### Table of Fermi velocity and density of states near the Fermi level: crystals of space group R3m that contain antimony

Below are the Fermi velocity and density of states near the Fermi level of 8 crystals of space group R3m that contain antimony, all calculated in VASP at the PBEsol level.

<table>
<tr><th>crystal</th><th>mean Fermi velocity (×10⁵ m/s)</th><th>DOS within 0.2 eV of the Fermi level (states/eV per atom)</th></tr>
<tr><td>NbGe2Sb</td><td>3.5</td><td>0.57</td></tr>
<tr><td>VCdSb2</td><td>2.8</td><td>0.88</td></tr>
<tr><td>VGe2Sb</td><td>2.5</td><td>0.75</td></tr>
<tr><td>AuSbSe2</td><td>7.1</td><td>0.56</td></tr>
<tr><td>MgGeSb2</td><td>3.9</td><td>0.38</td></tr>
<tr><td>AuSbS2</td><td>4.4</td><td>0.21</td></tr>
<tr><td>GaSbAs2</td><td>7.0</td><td>0.21</td></tr>
<tr><td>TaGe2Sb</td><td>3.9</td><td>0.55</td></tr>
</table>

Crystals with a higher density of states near the Fermi level mostly have a lower Fermi velocity. The trend fails for AuSbSe2 against MgGeSb2. With the higher density of states near the Fermi level (0.56 states/eV per atom against 0.38 states/eV per atom), AuSbSe2 has the higher Fermi velocity (7.1 ×10⁵ m/s against 3.9 ×10⁵ m/s).